# Computed electron affinity and minimum direct gap of films that contain aluminium

Below you will find electron affinity and minimum direct gap of 14 films that contain aluminium. The numbers come from SCAN calculations run in GPAW 26.7.0. Structural relaxation was done separately and earlier, with PBEsol.

| crystal | crystal structure | film | electron affinity (eV) | minimum direct gap (eV) |
|---|---|---|---|---|
| AlP(110) | zinc blende | 5.8 Å | 5.227 | 0.7 |
| Al2GaAsP2(11-20) | P3m1 | 5.9 Å | 5.107 | 0.6 |
| Al2GaAs2P(11-20) | P3m1 | 5.9 Å | 5.079 | 0.6 |
| Al2GaAs3(11-20) | P3m1 | 6.0 Å | 5.031 | 0.7 |
| Al3As2P(010) | Cc | 11.9 Å | 4.407 | 1.7 |
| Al3Ga2As3P2(010) | Cm | 7.9 Å | 4.207 | 1.7 |
| Al2InAs3(100) | I-4m2 | 8.2 Å | 4.114 | 1.7 |
| AlGaInAs3(100) | Imm2 | 8.2 Å | 4.022 | 1.4 |
| AlGaSbP(11-20) | P3m1 | 12.3 Å | 3.985 | 0.9 |
| AlBPN(11-20) | R3m | 9.5 Å | 3.892 | 1.6 |
| AlGa2P3(100) | Imm2 | 3.9 Å | 3.749 | 2.5 |
| GaAlN2(11-20) | P3m1 | 9.4 Å | 3.281 | 2.8 |
| AlH3(010) | Pnnm | 11.0 Å | 3.185 | 3.4 |
| AlGaB2N4(010) | Cm | 7.1 Å | 3.062 | 2.4 |

In most cases a larger electron affinity goes along with a smaller minimum direct gap. The trend breaks for Al3As2P(010) and AlGaSbP(11-20). With 4.407 eV against 3.985 eV, the electron affinity of Al3As2P(010) is larger, while its minimum direct gap of 1.7 eV is larger than the 0.9 eV of AlGaSbP(11-20). Averaged over the 7 crystals that contain arsenic, the minimum direct gap is 1.2 eV. The others average 2.0 eV.